9 sheets that contain selenium, band gap, ionisation energy and electron affinity. All values calculated with optB86b-vdW in VASP. Structures: relaxed with PBE+D3(BJ) prior to these calculations.

```
crystal            form  band gap (eV)  ionisation energy (eV)  electron affinity (eV)
GeSnSe4        2 layers            0.0                   5.863                     5.7
Zr2Se3S        2 layers            0.3                   5.772                     5.4
SnSeS          3 layers            0.7                   6.213                     5.5
HfSe2      single layer            0.9                   6.483                     5.6
BiSbTeSe2  single layer            0.9                   5.731                     4.8
WMoSe4         2 layers            1.1                   5.181                     4.1
GaSe           3 layers            1.2                   5.473                     4.3
GaInSe2    single layer            1.6                   5.965                     4.4
WSeS       single layer            1.8                   5.499                     3.7
```

Ionisation energy ranges from 5.181 eV for WMoSe4 to 6.483 eV for HfSe2. Ionisation energy and electron affinity tend to rise together: where ionisation energy is higher, electron affinity is mostly larger. SnSeS and GeSnSe4 depart from this. The ionisation energy of SnSeS is higher (6.213 eV against 5.863 eV), but its electron affinity is smaller (5.5 eV against 5.7 eV). The same departure occurs for GaInSe2 relative to Zr2Se3S: with ionisation energy at 5.965 eV against 5.772 eV, the electron affinity of GaInSe2 is smaller, at 4.4 eV against 5.4 eV.